### Computed values of minimum optical phonon frequency, density and mean nearest-neighbour distance in crystals of space group P-6m2

This table covers 6 crystals of space group P-6m2. For each crystal it gives minimum optical phonon frequency, density and mean nearest-neighbour distance. The values come from SevenNet-l3i5 calculations run in SevenNet 0.13.0.

| crystal | min. optical phonon at Γ (cm⁻¹) | density (g/cm³) | mean nearest-neighbour distance (Å) |
|---|---|---|---|
| ZrCo6Si3Ge3 | -37.08 | 7.543 | 2.402 |
| ZnAl2PbO6 | -233.88 | 5.891 | 2.038 |
| Al2CdSnO6 | -242.70 | 4.993 | 2.011 |
| Ta2Nb3N5 | 85.97 | 10.687 | 2.240 |
| Cu3SeO2 | -76.23 | 6.034 | 1.922 |
| Sc2AlBiO6 | -217.20 | 5.337 | 2.053 |

- The minimum optical phonon frequency ranges from -242.70 cm⁻¹ for Al2CdSnO6 to 85.97 cm⁻¹ for Ta2Nb3N5.
- As a rule, the density is higher in crystals whose minimum optical phonon frequency is higher.
- Compare Sc2AlBiO6 with ZnAl2PbO6. The minimum optical phonon frequency is -217.20 cm⁻¹ for Sc2AlBiO6 and -233.88 cm⁻¹ for ZnAl2PbO6, so it is higher for Sc2AlBiO6. The density is 5.337 g/cm³ for Sc2AlBiO6 and 5.891 g/cm³ for ZnAl2PbO6, which is lower for Sc2AlBiO6.
- Averaged over the 3 crystals that contain aluminium, the minimum optical phonon frequency is -231.26 cm⁻¹. Averaged over the others, it is -9.11 cm⁻¹.

In the phonon table, a negative frequency is the convention for an imaginary one. Any imaginary frequency indicates that this form of the structure is unstable.